**Computed mean nearest-neighbour distance, density and density of states at the Fermi level of selected crystals that contain bismuth**

The table below lists the mean nearest-neighbour distance, density and density of states at the Fermi level of 6 crystals that contain bismuth, all calculated with PBE+D3(BJ) in the unnamed plane-wave code.

```
crystal     structure  mean nearest-neighbour distance (Å)  density (g/cm³)  DOS at the Fermi level (states/eV per atom)
In2BiSb          P4mm                                3.075              8.2                                          0.3
InBiSb2Te6        R3m                                3.023              7.0                                          0.0
Bi7Br3           C2/m                                2.997              8.5                                          0.5
GaBiTeSe2         R3m                                2.794              7.2                                          0.1
VBiSe4          P-6m2                                2.711              6.9                                          0.5
CuBiO2           P4mm                                2.120              8.9                                          0.2
```

InBiSb2Te6 and Bi7Br3 have almost the same mean nearest-neighbour distance (3.023 Å and 2.997 Å), but their density of states at the Fermi level differs clearly, at 0.0 states/eV per atom and 0.5 states/eV per atom. The mean nearest-neighbour distance and the density of states at the Fermi level do not appear to be related in any obvious way here.